**Computed band gap, shear modulus, Poisson's ratio and bulk modulus for crystals of space group P-43m**

This entry gives the calculated band gap, shear modulus, Poisson's ratio and bulk modulus for 14 crystals of space group P-43m, obtained with PBEsol in VASP 6.6.1.

\begin{tabular}{lrrrr}
\hline
crystal & band gap (eV) & shear modulus (GPa) & Poisson's ratio & bulk modulus (GPa) \\
\hline
Li4Zn4SbP3 & 0.4 & 45 & 0.21 & 62.1 \\
Be4Te3O & 0.0 & 46 & 0.25 & 77.7 \\
Ga4P3N & 0.0 & 58 & 0.26 & 99.3 \\
Ga4PN3 & 0.0 & 82 & 0.27 & 146.6 \\
V4Co4Si3Ge & 0.5 & 108 & 0.28 & 206.2 \\
Ti4NiPt3Ge4 & 0.7 & 70 & 0.31 & 165.4 \\
Ti4Pt4Si3Ge & 0.9 & 72 & 0.32 & 177.5 \\
RbK3Na4Te4 & 2.0 & 5 & 0.35 & 16.6 \\
Cu3PSe4 & 0.0 & 24 & 0.35 & 73.4 \\
Cu4I3Br & 0.9 & 15 & 0.36 & 49.6 \\
Mg4Ag4Sb3As & 0.0 & 18 & 0.38 & 69.2 \\
Mg3Ag2Se4 & 0.7 & 12 & 0.39 & 50.5 \\
CuAg3I4 & 1.1 & 8 & 0.40 & 37.4 \\
Cu4Br3Cl & 0.5 & 12 & 0.40 & 56.1 \\
\hline
\end{tabular}

Averaged over the 3 crystals that contain silver, the Poisson's ratio is 0.39. The remaining crystals average 0.31. Crystals with a higher shear modulus tend to have a lower Poisson's ratio, though not in every case.

Against the trend, the Poisson's ratio of V4Co4Si3Ge is higher than that of Li4Zn4SbP3, 0.28 against 0.21, although its shear modulus is higher, 108 GPa against 45 GPa. Ti4Pt4Si3Ge and Be4Te3O also break the tendency. The shear modulus of Ti4Pt4Si3Ge is higher (72 GPa against 46 GPa), but its Poisson's ratio is higher, at 0.32 against 0.25.